The table lists the bulk modulus, shear modulus, refractive index and transverse speed of sound of 6 crystals of two elements, as calculated at the PBEsol level with the unnamed plane-wave code.

```
crystal             bulk modulus (GPa)  shear modulus (GPa)  long-wavelength refractive index  transverse speed of sound (km/s)
ZrO2 (Pbca)                        178                 67.0                               2.2                              3.60
AlAs (zinc blende)                  72                 39.5                               3.1                              3.27
CaF2 (Pnnm)                         68                 23.8                               1.5                              2.94
MgS (wurtzite)                      58                 17.8                               2.0                              2.93
Nb2O5 (Pbam)                        21                 19.5                               2.1                              2.31
Y2Se3 (P-3m1)                       61                 14.6                               3.0                              1.65
```

A higher shear modulus is, in most cases, accompanied by a higher transverse speed of sound. Not every pair fits. For Nb2O5 the shear modulus is 19.5 GPa and the transverse speed of sound is 2.31 km/s. For MgS they are 17.8 GPa and 2.93 km/s. The transverse speed of sound of Nb2O5 is lower, although its shear modulus is higher.